I calculated the lattice parameter c and mean nearest-neighbour distance of 10 crystals of the WC type with PET-OMat-S, running UPET 0.3.1, and set out the values in the table below.

```
crystal   c (Å)  mean nearest-neighbour distance (Å)
WC       2.8510                                2.211
AlP      3.0862                                2.564
InP      3.4079                                2.815
HfS      3.4419                                2.606
WSi      3.5870                                2.533
WGe      3.7798                                2.611
TbTe     4.0454                                3.123
PtIr     4.5647                                2.766
LiMg     4.9890                                3.079
MgHf     5.5032                                3.041
```

By and large, lattice parameter c and mean nearest-neighbour distance move in the same direction in this table. Consider WSi and InP. The lattice parameter c is 3.5870 Å for WSi and 3.4079 Å for InP, so WSi has the larger lattice parameter c. Its mean nearest-neighbour distance, however, is smaller: 2.533 Å, as against 2.815 Å. The largest mean nearest-neighbour distance in the table belongs to TbTe and the smallest to WC.